Quantum ESPRESSO 7.5 was used to calculate the effective hole mass, density and mean nearest-neighbour distance of 11 crystals that contain indium with rev-vdW-DF2, and the results were entered in the table.

```
crystal,structure,hole mass (mₑ),density (g/cm³),mean nearest-neighbour distance (Å)
InBN2,P-62m,0.7,5.087,1.64
MgIn2S4,P6_3mc,1.5,3.809,2.50
GaInSe2,P3m1,0.1,5.203,2.57
In2PBr,P-6m2,3.0,3.918,2.73
InB2N3,P6_3/mcm,1.1,4.047,1.57
GaInS2,Cm,0.4,4.660,2.42
AlInTeSe,P3m1,0.3,4.735,2.66
In2SeS,P-6m2,0.2,4.981,2.61
In4Se3S,P3m1,0.1,5.171,2.64
InCl,I4/mmm,0.6,3.715,2.89
InBAsN,Amm2,0.2,4.503,1.74
```

The table showed a tendency for crystals of higher density to have a smaller effective hole mass. The tendency did not hold for InBN2 and InBAsN. With a higher density (5.087 g/cm³ against 4.503 g/cm³), InBN2 nevertheless had the larger effective hole mass of the two (0.7 mₑ against 0.2 mₑ). Divided into the 4 crystals that contain selenium and the remaining ones, the table gave mean values of effective hole mass of 0.2 mₑ and 1.1 mₑ.